The table below lists the band gap, mean nearest-neighbour distance and ionisation energy of 9 single layers. All values were calculated with PBEsol in the unnamed code.

<table>
<tr><th>crystal</th><th>band gap (eV)</th><th>mean nearest-neighbour distance (Å)</th><th>ionisation energy (eV)</th></tr>
<tr><td>MnSb2F12</td><td>1.7</td><td>1.92</td><td>7.874</td></tr>
<tr><td>CdBr2</td><td>3.3</td><td>2.77</td><td>7.180</td></tr>
<tr><td>PdPtBrCl3</td><td>1.3</td><td>2.31</td><td>6.134</td></tr>
<tr><td>WS2</td><td>1.9</td><td>2.40</td><td>5.740</td></tr>
<tr><td>Hf4TeSe3S4</td><td>0.3</td><td>2.58</td><td>5.320</td></tr>
<tr><td>Ga6Te4SeS</td><td>1.6</td><td>2.48</td><td>5.230</td></tr>
<tr><td>MoTe4Br</td><td>1.0</td><td>2.75</td><td>5.062</td></tr>
<tr><td>Sc2Sb4Te9</td><td>0.7</td><td>2.93</td><td>4.960</td></tr>
<tr><td>WMo3Te8</td><td>1.2</td><td>2.71</td><td>4.883</td></tr>
</table>

Crystals with a larger band gap mostly have a higher ionisation energy as well, although this is a tendency and not a strict rule. WMo3Te8 and Hf4TeSe3S4 go against this tendency. WMo3Te8 has the larger band gap of the two (1.2 eV against 0.3 eV), but its ionisation energy (4.883 eV) is lower than that of Hf4TeSe3S4 (5.320 eV). For the crystals that contain tellurium, 5 in total, the mean band gap is 1.0 eV. For the rest it is 2.0 eV.